### Calculated band gaps of crystals that contain zinc

This table holds calculated band gaps for 13 crystals that contain zinc. The calculations were done in VASP 6.6.1 at the G0W0@PBE level. Before these calculations, all structures were relaxed with PBEsol. Unlike the other columns, the mean atomic mass is taken from the formula, not from the calculations.

```
crystal                   mean atomic mass (u)  band gap (eV)
ZnBe3O4 (Pm)                             19.55            6.1
Ca3ZnO4 (Pm-3m)                          31.20            2.3
KZnF3 (cubic perovskite)                 32.29            7.6
ZnCdSi2O6 (R3)                           33.00            5.0
MgZn3O4 (P3m1)                           35.56            2.5
ZnS (P6_422)                             48.72            2.7
Zn2BrCl3 (P-6m2)                         52.84            2.8
Ba2ZnWO6 (Fm-3m)                         61.99            4.4
LiZnSb (half-Heusler)                    64.69            1.3
ZnSe (P6_222)                            72.18            1.6
ZnSe (zinc blende)                       72.18            2.4
ZnCdSe2 (R3m)                            83.93            1.5
Zn3Te2Se (I-4m2)                         88.39            1.9
```

On the whole, a higher mean atomic mass goes together with a smaller band gap in this table. The tendency does not hold for Ba2ZnWO6 and Ca3ZnO4. With 61.99 u against 31.20 u, Ba2ZnWO6 has the higher mean atomic mass, but with 4.4 eV against 2.3 eV, its band gap is larger. The mean band gap is 1.9 eV for the 4 crystals that contain selenium and 3.9 eV for all others. The largest band gap in the table belongs to KZnF3, at 7.6 eV. The smallest belongs to LiZnSb, at 1.3 eV.